### Table of Fermi velocity and density of states near the Fermi level for elemental crystals

Calculations with SCAN, performed in VASP 6.6.1, provide the Fermi velocity and density of states near the Fermi level of 8 elemental crystals, which are shown in the table. Before these calculations, the structures had been relaxed with PBEsol.

| crystal | mean Fermi velocity (×10⁵ m/s) | DOS within 0.2 eV of the Fermi level (states/eV per atom) |
|---|---|---|
| Zn (hcp) | 15.19 | 0.167 |
| Al (P6_3/mmc) | 13.40 | 0.387 |
| W (bcc) | 8.80 | 0.407 |
| In (bcc) | 15.95 | 0.439 |
| Ta (bcc) | 6.27 | 1.295 |
| Mn (bcc) | 2.94 | 1.660 |
| Tb (hcp) | 1.73 | 1.898 |
| Ti (bcc) | 3.21 | 2.091 |

Crystals with a higher Fermi velocity tend to have a lower density of states near the Fermi level, although the relation is not strict. The comparison of In with Al runs against this pattern. Although In has a higher Fermi velocity (15.95 ×10⁵ m/s versus 13.40 ×10⁵ m/s), its density of states near the Fermi level of 0.439 states/eV per atom is higher than that of Al (0.387 states/eV per atom). The highest Fermi velocity in the table belongs to In (15.95 ×10⁵ m/s), while Tb has the lowest (1.73 ×10⁵ m/s).